**Results for point defects in crystals that contain cobalt: maximum atomic spin moment and density of states near the Fermi level**

For 8 point defects in crystals that contain cobalt, the maximum atomic spin moment and density of states near the Fermi level were calculated with BEEF-vdW, using VASP. The results are given in the table below. All calculations use crystal structures that had previously been relaxed with r2SCAN.

| crystal | crystal structure | defect | max. spin moment of an atom (μB) | DOS within 0.4 eV of the Fermi level (states/eV per atom) |
|---|---|---|---|---|
| TaAlCo2 | Heusler | Ni-doped, cell of 32 atoms | 1.04 | 0.49 |
| CoNi9Pd2 | P4/mmm | Pd vacancy, cell of 47 atoms | 1.84 | 1.41 |
| FeCo | CsCl type | Si-doped, cell of 32 atoms | 2.76 | 0.90 |
| BaYCo2O5 | P4/mmm | Ba vacancy, cell of 35 atoms | 1.91 | 0.79 |
| MnCo2Sn | Heusler | Ga-doped, cell of 32 atoms | 3.24 | 0.50 |
| Al6Co3NiRu2 | Pmmm | C interstitial, cell of 25 atoms | 0.35 | 0.43 |
| GaFeCo2 | Heusler | Ge-doped, cell of 32 atoms | 2.78 | 0.45 |
| TiCo | CsCl type | far pair of Fe dopants, cell of 32 atoms | 1.02 | 0.96 |

In this set of crystals, the density of states near the Fermi level does not follow the maximum atomic spin moment in any recognizable way. Although the maximum atomic spin moment of Si-doped FeCo (2.76 μB) is close to that of Ge-doped GaFeCo2 (2.78 μB), their density of states near the Fermi level differs clearly: 0.90 states/eV per atom against 0.45 states/eV per atom. Among these crystals, the maximum atomic spin moment of Ga-doped MnCo2Sn is the largest, at 3.24 μB. That of the C interstitial in Al6Co3NiRu2 is the smallest, at 0.35 μB.